# Films that contain phosphorus: electron affinity, band gap and surface energy

These 8 films that contain phosphorus are listed with their electron affinity, band gap and surface energy, which we calculated with PBEsol in VASP.

\begin{tabular}{lrrrrr}
\hline
crystal & crystal structure & film & electron affinity (eV) & band gap (eV) & surface energy (J/m²) \\
\hline
SiGeP2(010) & Cm & 6.9 Å & 4.689 & 0.3 & 0.68 \\
AlGaAsP(11-20) & P3m1 & 5.9 Å & 4.572 & 0.9 & 0.79 \\
InBSbP(11-20) & P3m1 & 3.9 Å & 4.318 & 0.9 & 0.51 \\
Al2GaAsP2(11-20) & P3m1 & 3.9 Å & 3.820 & 1.9 & 0.71 \\
GaIn3As2P2(010) & Cm & 4.2 Å & 3.662 & 1.6 & 0.52 \\
In3As2P(11-20) & P3m1 & 4.3 Å & 3.627 & 1.6 & 0.48 \\
Ag3PS4(100) & Pmn2\_1 & 3.8 Å & 3.489 & 1.8 & 0.44 \\
K4ZnAsP(11-20) & R3m & 11.3 Å & 2.213 & 0.6 & 0.30 \\
\hline
\end{tabular}

AlGaAsP(11-20) has the highest surface energy in the table, 0.79 J/m², while K4ZnAsP(11-20) has the lowest, 0.30 J/m². As the surface energy goes up, the electron affinity mostly goes up with it. AlGaAsP(11-20) breaks this: its surface energy is higher than that of SiGeP2(010), 0.79 J/m² against 0.68 J/m², yet its electron affinity is smaller, 4.572 eV against 4.689 eV. For the 3 crystals that contain gallium, the mean surface energy comes to 0.67 J/m². The others average 0.48 J/m².